Net spin moment per atom and density across crystals of space group R3m

So what we're looking at is net spin moment per atom and density for 16 crystals of space group R3m, all calculated with PBEsol in the unnamed code.

```
crystal,net moment per atom (μB),density (g/cm³)
Mn3Cd2Te5,1.500,5.3
GdB3C3,1.000,5.5
Co2Ni2Pt,0.974,12.3
SmYO2F2,0.833,6.4
CoNiPd2,0.814,10.8
Ti2NbCr2N5,0.442,6.5
CoNi3Ag4,0.381,10.1
CoNi3Cu4,0.310,9.4
CoCuAgSn,0.287,9.7
Ni3Ag4Ir,0.172,11.8
GaInCuO4,0.144,6.4
Nb2Co7WMo3,0.133,10.9
NiCu3Pt,0.087,12.2
TiNb2Co7Mo3,0.058,9.5
MnNiSeS,0.000,6.4
MnAg4Sn,0.000,9.1
```

For net spin moment per atom and density, there's no clear pattern across the table.